For 6 films with (110) faces, the table shows ionisation energy, band gap and electron affinity. These are results of rSCAN calculations run in VASP. Crystal structures were relaxed with r2SCAN before these calculations.

| crystal | crystal structure | film | ionisation energy (eV) | band gap (eV) | electron affinity (eV) |
|---|---|---|---|---|---|
| KCl(110) | rock salt | 6.6 Å | 6.0 | 4.9 | 1.12 |
| Si(110) | Ia-3 | 4.7 Å, H-capped | 5.3 | 2.4 | 2.91 |
| BeSe(110) | zinc blende | 3.7 Å | 6.7 | 4.0 | 2.68 |
| CdO(110) | zinc blende | 7.2 Å | 5.9 | 0.9 | 5.07 |
| TiO2(110) | P4_2/mnm | 16.2 Å | 7.7 | 2.0 | 5.68 |
| Mg2Ge(110) | antifluorite | 9.0 Å | 4.0 | 0.5 | 3.48 |

At the top of the range in band gap stands KCl(110), with 4.9 eV. At the bottom stands Mg2Ge(110), with 0.5 eV. On the whole, the band gap is smaller where the electron affinity is larger. TiO2(110) and Mg2Ge(110) are an exception. The electron affinity of TiO2(110), 5.68 eV, exceeds that of Mg2Ge(110), 3.48 eV, yet the band gap of TiO2(110) is larger: 2.0 eV against 0.5 eV.